For 13 crystals of two elements, the table gives the elastic constant C12 and elastic constant C33. These are calculated values, obtained with r2SCAN in GPAW 26.7.0.

```
crystal,structure,C12 (GPa),C33 (GPa)
NbP2,I4/mmm,87.45,436.0
WP,I4_1md,183.29,353.0
HfIr,P4/mmm,145.99,339.7
HgTe,P3_221,2.13,40.8
Al2Cu,I4/mcm,84.89,201.7
WSi2,I4/mmm,116.05,573.2
SiGe3,P-4m2,22.16,137.5
WC,WC type,236.10,991.5
GeC,wurtzite,98.28,492.9
TiH2,I4/mmm,117.04,167.5
InP,wurtzite,49.60,136.6
Ge3C,P-4m2,46.86,200.1
TaAl,P4/mmm,32.97,230.7
```

Of all the crystals listed, WC has the highest elastic constant C12 (236.10 GPa) and HgTe the lowest (2.13 GPa). If you sort the crystals by elastic constant C33, the elastic constant C12 mostly increases along with it, though a few crystals break the pattern. Compare NbP2 and TiH2. The elastic constant C33 is higher for NbP2 (436.0 GPa against 167.5 GPa), but the elastic constant C12 of NbP2 is lower (87.45 GPa against 117.04 GPa), contrary to the trend. Crystals that contain tungsten, 3 in this table, average 178.48 GPa in elastic constant C12, while the others average 68.74 GPa.